The table lists the band gap and effective electron mass of 7 crystals that contain oxygen, calculated with LAK in VASP. All calculations use structures relaxed earlier with PBEsol.

```
crystal             band gap (eV)  electron mass (mₑ)
Cd2GePbO6 (R3)              0.674                0.17
Ba2ZrHfO6 (P4/mmm)          4.009                0.54
Si2GeSnO8 (P1)              3.841                0.55
La2MgO4 (I4/mmm)            3.020                0.56
AuReO4 (I4_1/a)             1.185                0.63
La8TeSe2SO8 (C2/m)          2.653                0.88
CaTiMoO6 (P312)             3.111                2.59
```

The effective electron mass is largest for CaTiMoO6 (2.59 mₑ) and smallest for Cd2GePbO6 (0.17 mₑ). No clear trend links band gap and effective electron mass across these crystals. Whether every crystal listed can be made is not settled by these calculations. Some are known only on paper.